## Table of electron affinity, mean nearest-neighbour distance and surface energy for films that contain strontium

This table holds 17 films that contain strontium. Its columns give the electron affinity, mean nearest-neighbour distance and surface energy. All values came from PBEsol calculations in Quantum ESPRESSO.

```
crystal         crystal structure    film  electron affinity (eV)  mean nearest-neighbour distance (Å)  surface energy (J/m²)
Sr2ZnWO6(010)              P2_1/c   5.6 Å                    2.14                                1.935                   0.95
SrTiO3(100)                I4/mcm  11.0 Å                    3.77                                1.986                   1.07
Sr2HfTiO6(100)               I4/m   5.6 Å                    1.78                                2.005                   1.05
Sr2CN2Cl2(100)               C2/m   9.5 Å                    1.21                                2.030                   0.72
Sr4CoCuN4(100)               C2/m  12.4 Å                    1.92                                2.080                   0.67
Sr2CuO3(010)                 Immm   7.8 Å                    2.92                                2.081                   1.01
SrMgO2(001)                  Pnma  16.3 Å                    2.67                                2.112                   1.18
BaSrHf2O6(100)              I-42m   8.7 Å                    2.30                                2.122                   1.34
SrCa3O4(010)                 C2/m   3.4 Å                    1.39                                2.156                   1.13
SrCdF4(11-20)                R-3m   7.9 Å                    2.70                                2.305                   0.49
Sr2IN(11-20)                 R-3m   4.0 Å                    1.84                                2.614                   0.37
Sr4Sb2O(100)               I4/mmm   4.9 Å                    2.27                                2.777                   0.64
SrCaPCl(110)               P4/mmm  15.2 Å                    2.85                                2.847                   0.34
CsSrCl3(110)                 Cmcm   8.3 Å                    2.07                                2.879                   0.27
SrCaPBr(110)               P4/mmm   6.1 Å                    2.67                                2.924                   0.33
SrCl2(111)               fluorite  16.0 Å                    1.97                                2.982                   0.21
CsSrBr3(100)                 Pnma   4.2 Å                    2.34                                3.025                   0.23
```

The mean nearest-neighbour distance ranged from 1.935 Å for Sr2ZnWO6(010) to 3.025 Å for CsSrBr3(100). A higher surface energy generally went with a smaller mean nearest-neighbour distance. This was a tendency, not a strict rule. Compare BaSrHf2O6(100) with Sr2ZnWO6(010). The surface energy of BaSrHf2O6(100) was 1.34 J/m², that of Sr2ZnWO6(010) was 0.95 J/m². The mean nearest-neighbour distance came to 2.122 Å and 1.935 Å. So the mean nearest-neighbour distance of BaSrHf2O6(100) was larger, against the tendency.